Here you will find calculated values of the substitution energy and distance to the site's neighbours for 16 point defects in crystals that contain tungsten. The calculations were done with rev-vdW-DF2 in VASP.

```
crystal     crystal structure                      defect  substitution energy (eV)  mean distance to neighbours (Å)
WTe2                 P6_3/mmc   S-doped, cell of 24 atoms                     -1.16                           2.4312
TaWMo2Se8               P-6m2  Hf-doped, cell of 36 atoms                     -0.70                           2.6396
WMoTe2Se2                P3m1   V-doped, cell of 24 atoms                     -0.56                           2.5952
TaWTe2Se2               P-6m2   V-doped, cell of 24 atoms                     -0.52                           2.6735
WMoSe4                  P-6m2  Sc-doped, cell of 24 atoms                     -0.43                           2.6186
WMoTe3Se                 P3m1   S-doped, cell of 24 atoms                     -0.38                           2.4434
WMoO6                      Pm  Ta-doped, cell of 32 atoms                     -0.20                           1.9504
NbWTe2Se2               P-6m2  Cr-doped, cell of 24 atoms                      0.05                           2.6550
WMo3Te6S2               P-6m2   I-doped, cell of 36 atoms                      1.04                           2.8221
WMo3Te6Se2               P3m1  Sb-doped, cell of 36 atoms                      1.14                           2.7760
W2TeSe2S                 P3m1  As-doped, cell of 24 atoms                      1.23                           2.5463
W2Se3S                   P3m1  As-doped, cell of 24 atoms                      1.41                           2.5620
TaWTeS3                  P3m1  Al-doped, cell of 24 atoms                      1.42                           2.6304
WMo3S8                   Pmm2  Br-doped, cell of 24 atoms                      1.51                           2.6460
WS2                  P6_3/mmc   P-doped, cell of 24 atoms                      1.84                           2.4258
WMoTe4                  P-6m2  Al-doped, cell of 24 atoms                      2.33                           2.7850
```

The largest distance to the site's neighbours in the table belongs to I-doped WMo3Te6S2, at 2.8221 Å. The smallest belongs to Ta-doped WMoO6, at 1.9504 Å. Knowing the substitution energy of a crystal in this set does not tell you much about its distance to the site's neighbours.

Defect energies are given for neutral defects, with atoms exchanged with the pure elements.